We calculated the estimated Vickers hardness, transverse speed of sound and elastic constant C44 of 10 crystals of two elements with SevenNet-l3i5 in SevenNet. The results are collected in the table below.

| crystal | structure | estimated Vickers hardness (GPa) | transverse speed of sound (km/s) | C44 (GPa) |
|---|---|---|---|---|
| InSb | wurtzite | 1.71 | 1.450 | 9.96 |
| InAs | zinc blende | 3.22 | 2.004 | 25.64 |
| InAs | wurtzite | 3.24 | 2.006 | 19.69 |
| SiSn | wurtzite | 4.00 | 2.475 | 23.83 |
| GaP | zinc blende | 5.79 | 3.093 | 49.13 |
| SiGe | zinc blende | 6.02 | 3.229 | 45.48 |
| Si7Ge5 | P3m1 | 6.19 | 3.389 | 37.87 |
| AlN | wurtzite | 17.34 | 5.989 | 109.88 |
| SiC | wurtzite | 18.54 | 6.223 | 103.87 |
| SiC | zinc blende | 18.85 | 6.277 | 175.99 |

Of all crystals in the table, SiC (zinc blende) has the highest transverse speed of sound and InSb the lowest. Every crystal holds the same position whether the table is sorted by estimated Vickers hardness or by transverse speed of sound.